The following 10 crystals of space group Pmm2 that contain phosphorus are listed with their mean nearest-neighbour distance, band gap and density, as calculated with LDA in the program CP2K. The mean atomic mass in the table is not a result of the calculations but follows directly from the chemical formula.

```json
[
  {"crystal": "Al4AsP3", "mean atomic mass (u)": 34.47, "mean nearest-neighbour distance (Å)": 2.3611, "band gap (eV)": 1.270, "density (g/cm³)": 2.8},
  {"crystal": "Al3InP4", "mean atomic mass (u)": 39.96, "mean nearest-neighbour distance (Å)": 2.3671, "band gap (eV)": 1.375, "density (g/cm³)": 3.1},
  {"crystal": "MgZnPI", "mean atomic mass (u)": 61.89, "mean nearest-neighbour distance (Å)": 2.4663, "band gap (eV)": 1.460, "density (g/cm³)": 3.8},
  {"crystal": "Al6Sb2As3P", "mean atomic mass (u)": 55.10, "mean nearest-neighbour distance (Å)": 2.4773, "band gap (eV)": 0.901, "density (g/cm³)": 3.8},
  {"crystal": "Ga6AsP5", "mean atomic mass (u)": 54.01, "mean nearest-neighbour distance (Å)": 2.3455, "band gap (eV)": 1.317, "density (g/cm³)": 4.5},
  {"crystal": "Ga4AsP3", "mean atomic mass (u)": 55.84, "mean nearest-neighbour distance (Å)": 2.3497, "band gap (eV)": 1.284, "density (g/cm³)": 4.6},
  {"crystal": "In4AsP3", "mean atomic mass (u)": 78.39, "mean nearest-neighbour distance (Å)": 2.5394, "band gap (eV)": 0.239, "density (g/cm³)": 5.1},
  {"crystal": "In4Sb3P", "mean atomic mass (u)": 106.94, "mean nearest-neighbour distance (Å)": 2.6695, "band gap (eV)": 0.000, "density (g/cm³)": 5.7},
  {"crystal": "AlGa3Bi3P", "mean atomic mass (u)": 111.76, "mean nearest-neighbour distance (Å)": 2.5891, "band gap (eV)": 0.000, "density (g/cm³)": 6.7},
  {"crystal": "Co2Ni2As3P", "mean atomic mass (u)": 61.37, "mean nearest-neighbour distance (Å)": 2.3109, "band gap (eV)": 0.000, "density (g/cm³)": 7.9}
]
```

There is a tendency for the band gap to be smaller where the density is higher. The trend does not hold everywhere. Compared with Al4AsP3, MgZnPI has a higher density (3.8 g/cm³ against 2.8 g/cm³), but its band gap is larger (1.460 eV against 1.270 eV). Ga4AsP3 and Al6Sb2As3P also go against the trend. Ga4AsP3 has the higher density of the two, 4.6 g/cm³ against 3.8 g/cm³, and still its band gap is larger, with 1.284 eV for Ga4AsP3 and 0.901 eV for Al6Sb2As3P. Along Al4AsP3 1.270 eV, Ga4AsP3 1.284 eV, In4AsP3 0.239 eV, one element changes down a single group, and the band gap goes up and down rather than in one direction.